The following table summarises the minimum optical phonon frequency and maximum zone-centre phonon frequency without LO shift of 16 crystals that contain phosphorus, each calculated with PET-OMat-S as implemented in UPET.

| crystal | structure | min. optical phonon at Γ (cm⁻¹) | max. phonon at Γ, no LO shift (cm⁻¹) |
|---|---|---|---|
| FeAgP | P-62m | -94.00 | 305.8 |
| CoW4P | P4/mcc | 86.38 | 400.6 |
| VP2 | P6/mmm | -226.62 | 233.8 |
| Li3PS4 | I-42m | 103.44 | 517.8 |
| Zr4Sb5P3 | Pm | 66.78 | 328.4 |
| Ni3Pt3P2 | P-4m2 | -114.88 | 278.5 |
| B3SbAsP | Cm | 148.77 | 751.6 |
| SrCdP | P-6m2 | 49.29 | 235.5 |
| Ga4SbAs2P | Pmm2 | 57.66 | 331.8 |
| Al3SbP2 | I-4m2 | 79.67 | 402.0 |
| IrGeP | Pmn2_1 | 109.12 | 452.1 |
| Y5P2N3 | R-3m | 77.16 | 470.5 |
| Mg4PbBi2P2 | P4/mmm | -58.30 | 341.5 |
| TiNbPC | R3m | 199.77 | 569.9 |
| Mg4P2Se | P4/mmm | 52.97 | 314.9 |
| MgZn5P4 | P-42m | -71.96 | 325.5 |

Among the crystals in the table, TiNbPC has the highest minimum optical phonon frequency (199.77 cm⁻¹) and VP2 has the lowest minimum optical phonon frequency (-226.62 cm⁻¹). In most cases, a higher maximum zone-centre phonon frequency without LO shift goes together with a higher minimum optical phonon frequency. FeAgP is an exception to this trend: its maximum zone-centre phonon frequency without LO shift is higher than that of SrCdP (305.8 cm⁻¹ against 235.5 cm⁻¹), yet its minimum optical phonon frequency is lower (-94.00 cm⁻¹ against 49.29 cm⁻¹). Although the maximum zone-centre phonon frequency without LO shift of VP2 (233.8 cm⁻¹) is close to that of SrCdP (235.5 cm⁻¹), the two differ clearly in minimum optical phonon frequency, with -226.62 cm⁻¹ and 49.29 cm⁻¹. Readers new to phonon tables should keep in mind that a negative entry does not describe a real vibration. It stands for an imaginary frequency, and its presence shows that the structure is not stable in the form given.